**Films with (110) faces: ionisation energy, electron affinity and band gap**

Here are 8 films with (110) faces, each with its ionisation energy, electron affinity and band gap as calculated by optB88-vdW. The calculations were run in SIESTA 5.4.2.

```
crystal        crystal structure                     film  ionisation energy (eV)  electron affinity (eV)  band gap (eV)
LiCl(110)              rock salt                    7.2 Å                     6.8                   1.569            5.2
SiC(110)             zinc blende          6.2 Å, H-capped                     5.4                   2.755            2.6
Si(110)                  diamond          7.7 Å, H-capped                     5.0                   3.664            1.4
CdTe(110)                      –  14 Å, Te at the surface                     5.2                   4.078            1.1
Cd3Te2Se(110)                  –  14 Å, Se at the surface                     5.4                   4.419            1.0
Cd3Te2S(110)                   –   14 Å, S at the surface                     5.3                   4.488            0.8
CdSnP2(110)                I-42d                    6.3 Å                     5.3                   4.774            0.6
ZrSnS4(110)                 Imma                    5.1 Å                     5.9                   5.087            0.8
```

Of all the crystals in the table, LiCl(110) has the largest band gap, at 5.2 eV, and CdSnP2(110) has the smallest, at 0.6 eV. As a rule of thumb, the band gap runs against the electron affinity here. A crystal whose electron affinity is larger mostly has a band gap that is smaller. One exception is ZrSnS4(110). Its electron affinity of 5.087 eV is larger than the 4.774 eV of CdSnP2(110), but its band gap, at 0.8 eV, is larger than that of CdSnP2(110), at 0.6 eV. The 4 crystals that contain cadmium have a mean band gap of 0.9 eV, while the rest average 2.5 eV.